Computed values of net spin moment per atom, Fermi velocity and degree of spin polarisation near the Fermi level for crystals that contain nickel

Calculations with PBEsol in PySCF 2.15.1 gave the net spin moment per atom, Fermi velocity and degree of spin polarisation near the Fermi level of 7 crystals that contain nickel, which are collected in this table.

\begin{tabular}{lrrrr}
\hline
crystal & structure & net moment per atom (μB) & mean Fermi velocity (×10⁵ m/s) & degree of spin polarisation (\%) \\
\hline
MnNi3 & Cu3Au type & 1.2 & 2.74 & 8.55 \\
FeCoNiPt & Pmmm & 1.4 & 3.67 & 45.33 \\
CoNiO2 & P4/mmm & 1.0 & 1.58 & 57.54 \\
NiAg & P4/mmm & 0.2 & 2.85 & 62.31 \\
Ni3Pt & Cu3Au type & 0.6 & 2.67 & 65.98 \\
DyNiSb & half-Heusler & 1.7 & 0.35 & 96.15 \\
HoNiSb & half-Heusler & 1.3 & 0.45 & 97.24 \\
\hline
\end{tabular}

In most cases, a higher Fermi velocity went with a lower degree of spin polarisation near the Fermi level. FeCoNiPt and MnNi3 went against this. With a Fermi velocity of 3.67 ×10⁵ m/s, FeCoNiPt exceeded MnNi3, at 2.74 ×10⁵ m/s, yet the degree of spin polarisation near the Fermi level of FeCoNiPt was 45.33 % and thus higher than the 8.55 % of MnNi3. The calculated Fermi velocity was highest for FeCoNiPt (3.67 ×10⁵ m/s) and lowest for DyNiSb (0.35 ×10⁵ m/s).